### Crystals that contain sulfur, band gaps

Listed below are the band gaps of 10 crystals that contain sulfur, as calculated with optPBE-vdW in VASP 6.6.1. Before these calculations, all structures were relaxed with r2SCAN. No calculation is involved in the mean atomic mass. It is fixed by the formula.

```
crystal              band gap (eV)  mean atomic mass (u)
Zn5TeSeS3 (R3m)               0.28                 62.97
Sc6As2S (C2/m)                0.00                 50.18
TiCu4GeS6 (Cm)                0.18                 47.25
TiZnCu2Se2S2 (Fmm2)           0.41                 57.80
TiZnCu2Se2S2 (Ama2)           0.00                 57.80
Hg5TeSeS3 (R3m)               0.00                130.57
TiZnCu2Se2S2 (Aem2)           0.00                 57.80
Cd5TeSeS3 (R3m)               0.00                 86.48
TiCu4GeSe3S3 (Cm)             0.17                 58.98
TiZnCu2Se2S2 (C2)             0.56                 57.80
```

If you sort the crystals by band gap, the mean atomic mass does not rise or fall in any clear pattern. The 5 crystals that contain zinc have a mean band gap of 0.25 eV, while the others average 0.07 eV.